**Table of calculated formation energies: crystals of space group R3m**

The table lists the formation energies of 15 crystals of space group R3m, calculated with r2SCAN+D3(BJ) in VASP. The mean atomic mass in the table follows from the formula and is not a calculated result.

| crystal | mean atomic mass (u) | formation energy (eV/atom) |
|---|---|---|
| RbK3Se2Br6Cl6 | 58 | −1.2792 |
| MoS2 | 53 | −1.0552 |
| NaGaSeS | 51 | −0.9660 |
| ZnGa2S4 | 48 | −0.8005 |
| In8Se7S | 94 | −0.6692 |
| ScAuIN | 96 | −0.6577 |
| MoTeS | 85 | −0.6256 |
| Bi4Te3O3 | 127 | −0.5551 |
| InBiSb2Te6 | 133 | −0.2279 |
| AlBiSb2Te6 | 125 | −0.2243 |
| GaHgSeS | 95 | −0.2203 |
| BiSb3Te5Se | 129 | −0.1952 |
| GaBiSb2Te6 | 129 | −0.1729 |
| Sb2Te2Se | 116 | −0.1662 |
| GaAuTeSe | 118 | −0.1329 |

The highest formation energy belongs to GaAuTeSe (−0.1329 eV/atom), the lowest to RbK3Se2Br6Cl6 (−1.2792 eV/atom). Ranking the crystals by formation energy and by mean atomic mass gives broadly similar orders, with a higher formation energy usually meaning a higher mean atomic mass. Sb2Te2Se departs from this tendency: its formation energy is higher than that of InBiSb2Te6 (−0.1662 eV/atom against −0.2279 eV/atom), yet its mean atomic mass is lower (116 u against 133 u). The 8 crystals that contain tellurium have a mean formation energy of −0.2875 eV/atom, the others a mean of −0.8069 eV/atom.